Using Quantum ESPRESSO with WC, we computed the densities of states near the Fermi level of 9 crystals that contain iron. The table gives the values. We did not relax the structures again. They had been relaxed earlier with r2SCAN. The mean atomic mass in the table was taken from the formula, not calculated.

```
crystal,DOS within 0.2 eV of the Fermi level (states/eV per atom),mean atomic mass (u)
CaFe2As2 (I4/mmm),0.483,60.32
InFe (P6/mmm),0.758,85.33
FeSn (P6/mmm),0.773,87.28
SrFe2As2 (I4/mmm),0.630,69.83
FeNiPt2 (P4/mmm),0.839,126.17
FeSb (P6/mmm),0.860,88.80
Fe2NiSn (F-43m),0.671,72.27
FeCo2Pb (Heusler),1.297,95.23
BaFe2As2 (I4/mmm),0.680,79.77
```

At the top of the range for density of states near the Fermi level was FeCo2Pb with 1.297 states/eV per atom. At the bottom was CaFe2As2 with 0.483 states/eV per atom. There was a general trend in the table for the density of states near the Fermi level to be higher when the mean atomic mass was higher. FeNiPt2 and FeSb went against the tendency. The mean atomic mass was higher for FeNiPt2 (126.17 u) than for FeSb (88.80 u), while the density of states near the Fermi level of FeNiPt2 (0.839 states/eV per atom) was lower than that of FeSb (0.860 states/eV per atom). Averaged over the 3 crystals that contain arsenic, the density of states near the Fermi level was 0.598 states/eV per atom. For the remaining crystals the mean was 0.866 states/eV per atom.